I ran SevenNet-l3i5 calculations in SevenNet for 15 crystals that contain titanium, and the table gives their mean nearest-neighbour distance, shear modulus and bulk modulus. I did not calculate the mean atomic mass. It comes directly from the chemical formula.

```
crystal               mean nearest-neighbour distance (Å)  shear modulus (GPa)  bulk modulus (GPa)  mean atomic mass (u)
TiIn2Co5N2 (I4/mmm)                                2.1021                54.87              217.31                  60.0
TiSiO4 (Pnc2)                                      1.7930                98.91              231.13                  23.3
Ti2TaNbAl8Ni4 (Fmm2)                               2.5451                27.89              119.15                  51.3
TiCoSi3Ge (C2)                                     2.5038                34.04              144.10                  43.9
TiNbO4 (Imm2)                                      1.9103                20.98              102.64                  34.1
TiCo2Mo2Si3 (Cmcm)                                 2.3517                65.52              204.48                  55.2
TiNb2N3 (C2/m)                                     2.1571                91.31              266.48                  45.9
TiAlCo8Mo2 (P3m1)                                  2.4350                65.41              218.20                  61.5
SrMgHfTiO6 (Pmm2)                                  2.0036                45.01               86.77                  43.4
Ti3SiC4 (P-43m)                                    1.9755                32.77              164.05                  27.5
TiAl5CoMo (P4/mmm)                                 2.6587                22.66              130.21                  42.2
ZrHfTi2Si8 (Cm)                                    2.5410                75.19              147.29                  49.2
Hf2Ti2VN5 (Imm2)                                   2.1437               109.83              262.37                  57.4
HfTiS4 (P2_12_12)                                  2.4193                35.44               77.17                  59.1
YTi3O6 (R3)                                        2.0511                45.42              168.84                  32.9
```

Of the crystals in the table, Hf2Ti2VN5 has the highest shear modulus, at 109.83 GPa, and TiNbO4 has the lowest shear modulus, at 20.98 GPa. The bulk modulus and the shear modulus tend to move together in this set: crystals with a higher bulk modulus usually have a higher shear modulus. Against this trend, TiAl5CoMo has a shear modulus of 22.66 GPa, which is lower than the 35.44 GPa of HfTiS4, although its bulk modulus of 130.21 GPa is higher than the 77.17 GPa of HfTiS4. The mean shear modulus is 85.34 GPa for the 3 crystals that contain nitrogen and 47.44 GPa for all other crystals in the table.